## Computed change in volume per atom, substitution energy and distance to the site's neighbours for indium-doped crystals that contain silicon

This table covers 11 indium-doped crystals that contain silicon. For each it gives change in volume per atom, substitution energy and distance to the site's neighbours, as calculated with r2SCAN using the unnamed plane-wave code.

\begin{tabular}{lrrrrr}
\hline
crystal & crystal structure & defect & change in volume (\%) & substitution energy (eV) & mean distance to neighbours (Å) \\
\hline
BeSiN2 & Pna2\_1 & In-doped, cell of 32 atoms & 4.060 & 6.721 & 2.06 \\
CoSi & CsCl type & In-doped, cell of 32 atoms & 4.344 & 6.454 & 2.61 \\
Si2N2O & Cmc2\_1 & In-doped, cell of 40 atoms & 3.025 & 6.361 & 2.04 \\
VSiC2 & P3m1 & In-doped, cell of 32 atoms & 2.940 & 2.991 & 2.15 \\
WSi2 & P6\_222 & In-doped, cell of 27 atoms & 2.611 & 1.988 & 2.71 \\
MoSi2 & P6\_222 & In-doped, cell of 27 atoms & 2.648 & 1.952 & 2.71 \\
Zn2SiSnO6 & R3 & In-doped, cell of 40 atoms & 2.982 & 1.840 & 2.10 \\
NiSi & P2\_13 & In-doped, cell of 32 atoms & 2.472 & 0.841 & 2.56 \\
Si5Sn3 & R3m & In-doped, cell of 32 atoms & -0.071 & 0.439 & 2.61 \\
ZnAg6Si & Pmm2 & In-doped, cell of 32 atoms & 2.221 & 0.037 & 2.94 \\
Mg2Zn2SiGeS8 & C2/m & In-doped, cell of 28 atoms & 2.267 & -0.214 & 2.59 \\
\hline
\end{tabular}

Of these crystals, In-doped BeSiN2 has the highest substitution energy, at 6.721 eV. In-doped Mg2Zn2SiGeS8 has the lowest substitution energy, at -0.214 eV. A larger change in volume per atom goes with a higher substitution energy in most cases here. An exception is In-doped Zn2SiSnO6. It has a larger change in volume per atom than In-doped WSi2 (2.982 % and 2.611 %), yet a lower substitution energy (1.840 eV and 1.988 eV). In-doped Mg2Zn2SiGeS8 against In-doped Si5Sn3 is a further exception. For In-doped Mg2Zn2SiGeS8 the change in volume per atom is 2.267 %, for In-doped Si5Sn3 it is -0.071 %, so In-doped Mg2Zn2SiGeS8 has the larger change in volume per atom. The substitution energy of In-doped Mg2Zn2SiGeS8 is -0.214 eV, which is lower than 0.439 eV. Averaged over the 3 crystals that contain zinc, the substitution energy is 0.554 eV. For the others it is 3.468 eV. Compare In-doped Si2N2O and In-doped Zn2SiSnO6. Their change in volume per atom is almost equal (3.025 % and 2.982 %), but their substitution energy is not (6.361 eV and 1.840 eV). Defect energies are for neutral defects. Atoms are taken from or given to the pure elements.